Calculated values of density, volume per atom, maximum atomic spin moment and formation energy for crystals that contain strontium

The following table gives calculated values of the density, volume per atom, maximum atomic spin moment and formation energy for 7 crystals that contain strontium. All calculations were carried out with PBEsol in the unnamed code.

```
crystal     structure  density (g/cm³)  volume per atom (Å³)  max. spin moment of an atom (μB)  formation energy (eV/atom)
Sr2CrHgS4      P4/mmm              4.3                26.732                              2.80                     -1.1416
Sr2VSbO6         Amm2              4.8                15.323                              0.49                     -2.3312
BaSrMn2F12       R-3m              4.5                12.955                              2.48                     -3.0247
SrCaZrRuO6        I-4              5.6                12.437                              1.06                     -2.6065
Sr2ScMnO5F       Pmmm              5.1                12.153                              2.34                     -2.8870
Sr2MnGaO5F       Pmmm              5.8                11.325                              2.33                     -2.4741
BaSr2Fe3O9      P-3m1              6.2                11.145                              2.72                     -2.0728
```

The largest volume per atom in the table was that of Sr2CrHgS4, 26.732 Å³, and the smallest was that of BaSr2Fe3O9, 11.145 Å³. In most cases, a crystal with a larger volume per atom than another had a lower density.

One exception was Sr2VSbO6: its volume per atom was larger than that of BaSrMn2F12 (15.323 Å³ against 12.955 Å³), yet its density, 4.8 g/cm³, was higher than the 4.5 g/cm³ of BaSrMn2F12. Sr2VSbO6 was the denser of the two even though its volume per atom was larger. The reason was the mass of its atoms: their mean mass was 44.4 u, against 35.2 u for BaSrMn2F12, and density is the mean atomic mass divided by the volume per atom.